For 10 crystals of space group Immm that contain copper, we calculated the lattice parameter a, density of states near the Fermi level and lattice parameter b with PBEsol as implemented in SIESTA.

```
crystal,a (Å),DOS within 0.2 eV of the Fermi level (states/eV per atom),b (Å)
NiCu2Rh2,2.6256,1.4,3.632
NiCu2Ru2,2.6440,0.7,3.597
Li2CuO2,2.8908,0.6,3.731
NiCu2,2.4851,0.6,3.519
CuPb2O3,3.4723,0.2,3.939
Sr2CuO3,3.4891,0.1,3.918
Ba2CuO3,3.7714,0.1,4.090
Al2CuAg2,2.9269,0.3,3.857
Ca2CuO3,3.2270,0.1,3.783
Fe2NiCu2,2.4743,0.7,3.580
```

There is a tendency for the lattice parameter b to be larger where the lattice parameter a is larger. A departure from this pattern appears for NiCu2Ru2 and NiCu2Rh2. The lattice parameter a is larger for NiCu2Ru2 (2.6440 Å) than for NiCu2Rh2 (2.6256 Å), yet the lattice parameter b is smaller for NiCu2Ru2 (3.597 Å) than for NiCu2Rh2 (3.632 Å). In the series Ca2CuO3 3.2270 Å, Sr2CuO3 3.4891 Å, Ba2CuO3 3.7714 Å, one element moves down a group of the periodic table, and the lattice parameter a rises at each step.